### Results for crystals that contain aluminium: Poisson's ratio, elastic constant C13 and elastic constant C33

Calculated values of Poisson's ratio, elastic constant C13 and elastic constant C33 follow for 13 crystals that contain aluminium. Method: SevenNet-l3i5. Program: SevenNet 0.13.0.

| crystal | structure | Poisson's ratio | C13 (GPa) | C33 (GPa) |
|---|---|---|---|---|
| Hf2NbAlN4 | I-4m2 | 0.3554 | 158.47 | 527.19 |
| AlGaIn2O4 | P-3m1 | 0.2757 | 0.42 | 420.84 |
| Sc4AlN5 | I4/mmm | 0.2263 | 122.31 | 372.55 |
| Ta2Al3Pt | P6_3/mmc | 0.3714 | 148.44 | 306.95 |
| ScZnAlO4 | R3m | 0.3276 | 119.97 | 292.35 |
| InAlN2 | P3m1 | 0.2974 | 82.93 | 284.45 |
| LaYAl2O6 | P-3m1 | 0.3448 | 140.40 | 258.37 |
| ScAlO3 | R3 | 0.2653 | 65.13 | 255.49 |
| Zn4AlInO7 | P6_3/mmc | 0.3485 | 102.04 | 249.64 |
| Al3NiPtIr | P4mm | 0.4319 | 183.19 | 195.43 |
| AlInAsP | P3m1 | 0.2788 | 36.48 | 125.99 |
| AlGa4SbAs4 | I-4m2 | 0.2945 | 43.89 | 80.53 |
| NaAlSi | P4/nmm | 0.3050 | 20.20 | 54.40 |

- The Poisson's ratio ranges from 0.2263 for Sc4AlN5 to 0.4319 for Al3NiPtIr.
- The trend is positive. Crystals whose Poisson's ratio is higher usually show a higher elastic constant C13.
- An exception: NaAlSi has a higher Poisson's ratio than Sc4AlN5 (0.3050, 0.2263), but a lower elastic constant C13 (20.20 GPa, 122.31 GPa).
- Grouped by whether they contain scandium: mean Poisson's ratio is 0.2731 for the 3 that do and 0.3303 for those that do not.